# Calculated ionisation energy, minimum direct gap and electron affinity for films that contain sulfur

Below are ionisation energy, minimum direct gap and electron affinity for 12 films that contain sulfur. They come from calculations with LDA, carried out in CP2K 2026.2. These calculations start from structures relaxed earlier with PBEsol.

```
crystal          crystal structure    film  ionisation energy (eV)  minimum direct gap (eV)  electron affinity (eV)
GaInTeS(100)                Pmn2_1   4.1 Å                    5.48                      0.8                    5.00
Na3AsS4(001)                 I-43m   7.0 Å                    6.19                      2.0                    4.19
Al2CS(11-20)                   R3m   6.9 Å                    4.89                      1.1                    3.85
Zn5TeSeS3(100)                Imm2   3.9 Å                    5.16                      1.8                    3.38
In2CS(11-20)                   R3m   5.7 Å                    4.96                      0.4                    4.61
Zn4SeS3(010)                    Cm   7.7 Å                    6.12                      2.5                    3.63
Hg5Se2S3(11-20)                R3m   8.5 Å                    5.56                      0.8                    4.79
Ag2GeS3(100)                Cmc2_1  11.7 Å                    5.75                      1.0                    4.78
Ge5Te2Se2S(010)                 Cm   4.0 Å                    5.15                      1.4                    3.78
Pb5Te2Se2S(010)                R3m   6.6 Å                    4.80                      0.6                    4.33
ZnS(11-20)                     R3m   3.8 Å                    6.20                      3.0                    3.18
CaZrS3(010)                   Pnma   5.5 Å                    6.25                      1.7                    4.62
```

The minimum direct gap is largest for ZnS(11-20), with 3.0 eV, and smallest for In2CS(11-20), with 0.4 eV. On the whole, the electron affinity falls as the minimum direct gap rises: where the minimum direct gap is larger, the electron affinity is mostly smaller.

Compare Ag2GeS3(100) and Pb5Te2Se2S(010): minimum direct gap 1.0 eV and 0.6 eV, electron affinity 4.78 eV and 4.33 eV. Here the crystal with the larger minimum direct gap has the larger electron affinity, against the trend. The mean minimum direct gap is 2.4 eV for the 3 crystals that contain zinc and 1.1 eV for the rest.